**Table of shear modulus and formation energy for crystals of space group C2/m**

This table summarises the shear modulus and formation energy of 13 crystals of space group C2/m. Each value comes from a MACE-MPA-0 calculation run in MACE.

```
crystal      shear modulus (GPa)  formation energy (eV/atom)
LaY5Ta2O14                 55.61                       −3.56
Ba2LaTaO6                  45.31                       −3.25
Li12IBr2Cl9                17.22                       −1.80
Hf2CrN3                    87.79                       −1.31
CaZrCo4Si4                 80.70                       −0.70
Nb2As3P                    74.28                       −0.57
CsYNi4As4                  21.86                       −0.53
Cd4TeSeS2                  22.58                       −0.43
TiNbAl6                    99.16                       −0.42
MnPbTe2                    18.91                       −0.24
BaSrAl8                    28.15                       −0.23
CuAu3Sn4                   17.32                       −0.15
Co3Ni3Pt2                 109.32                       −0.03
```

Co3Ni3Pt2 tops the table for formation energy with −0.03 eV/atom, while LaY5Ta2O14 comes last with −3.56 eV/atom. Within this set, knowing the shear modulus of a crystal says little about its formation energy. Some of the crystals considered here exist only on paper, and the calculations do not show which of them can be made.